# Crystals of space group P1, band gap and volume per atom

The table below holds the band gap and volume per atom for 17 crystals of space group P1. All values are computed with PBEsol in GPAW.

```
crystal,band gap (eV),volume per atom (Å³)
Ru3OsGeSn3,0.000,16.26
Al3In2BN6,2.286,10.90
Te4Se5,0.000,27.30
Li2AlGaTeSe3,2.135,24.64
TiGe3N4O2,2.858,14.75
Ge2BiSbTe5,0.000,30.43
ZnGa2S4,1.612,20.56
ZrTi2Si3O12,4.147,16.24
Li2AlGa2Ge,0.000,17.57
Rb4B4Se5S7,1.800,24.14
GeSnTe3S,0.000,31.56
Li2AlInSeS3,2.633,21.90
GeSnBi2Te5,0.000,32.31
ZnCu2SnSe3S,0.000,21.87
Al3InB2N6,3.154,9.36
Te5Se7,0.000,27.12
Si6Ge3Sn3N16,2.540,12.39
```

Of all the crystals here, GeSnBi2Te5 has the largest volume per atom (32.31 Å³) and Al3InB2N6 the smallest volume per atom (9.36 Å³). As a rule, the band gap is smaller where the volume per atom is larger, though not in every case. Li2AlGaTeSe3 has a larger volume per atom than Ru3OsGeSn3 (24.64 Å³ against 16.26 Å³), yet its band gap is larger (2.135 eV against 0.000 eV). With volume per atom values of 16.26 Å³ and 16.24 Å³, Ru3OsGeSn3 and ZrTi2Si3O12 are almost alike in this respect. Their band gap values, 0.000 eV and 4.147 eV, are not. Band gaps calculated with PBEsol are usually smaller than measured ones.